All values in the table below are results of calculations with PBE0@PBE in GPAW 26.7.0. They give the electron affinity, ionisation energy and minimum direct gap of 15 films that contain zinc. Before these calculations, the structures were relaxed with PBE.

\begin{tabular}{lrrrrr}
\hline
crystal & crystal structure & film & electron affinity (eV) & ionisation energy (eV) & minimum direct gap (eV) \\
\hline
MgZnF4(100) & Cmmm & 16.8 Å & 3.78 & 11.173 & 7.489 \\
Li3Zn2SbO6(010) & C2/m & 13.7 Å & 2.66 & 7.454 & 4.799 \\
MgZnO2(100) & Pmn2\_1 & 5.0 Å & 2.86 & 7.528 & 4.711 \\
ZnP2O6(001) & C2/c & 7.1 Å & 3.97 & 8.594 & 4.646 \\
ZnCdSeS(11-20) & P3m1 & 4.1 Å & 3.07 & 7.240 & 4.173 \\
ZnS(10-10) & wurtzite & 10.0 Å & 3.14 & 7.228 & 4.092 \\
ZnCd2SeS2(11-20) & P3m1 & 4.1 Å & 3.19 & 7.049 & 3.861 \\
MgZnTe2(11-20) & P3m1 & 13.4 Å & 3.06 & 6.400 & 3.341 \\
Zn2CdSe3(010) & Imm2 & 6.2 Å & 3.55 & 6.793 & 3.240 \\
ZnTe(10-10) & wurtzite & 11.3 Å & 3.03 & 6.118 & 3.092 \\
ZnCd2Te2S(010) & Cm & 8.8 Å & 3.40 & 6.453 & 3.052 \\
LiZnP(110) & half-Heusler & 14.2 Å & 2.47 & 5.014 & 2.813 \\
Zn3TeSe2(10-10) & – & 10 Å, Te at the surface & 3.21 & 5.857 & 2.647 \\
ZnCd3Te2Se2(11-20) & P3m1 & 11.1 Å & 3.64 & 6.227 & 2.584 \\
Li2ZnCdP2(11-20) & R3m & 8.4 Å & 2.55 & 5.006 & 2.455 \\
\hline
\end{tabular}

Of all crystals listed, MgZnF4(100) has the largest minimum direct gap (7.489 eV) and Li2ZnCdP2(11-20) the smallest (2.455 eV). The ionisation energy and the minimum direct gap tend to rise together across the table. An exception is ZnP2O6(001) compared with Li3Zn2SbO6(010). Although ZnP2O6(001) has the higher ionisation energy, 8.594 eV against 7.454 eV, its minimum direct gap of 4.646 eV is smaller than the 4.799 eV of Li3Zn2SbO6(010). Another case of this kind concerns ZnCd3Te2Se2(11-20) and LiZnP(110). Although the ionisation energy of ZnCd3Te2Se2(11-20) (6.227 eV) is higher than that of LiZnP(110) (5.014 eV), the minimum direct gap of ZnCd3Te2Se2(11-20), 2.584 eV, is smaller than the 2.813 eV found for LiZnP(110). Of the crystals listed, 3 contain magnesium. Their mean minimum direct gap is 5.180 eV, while that of the others is 3.454 eV.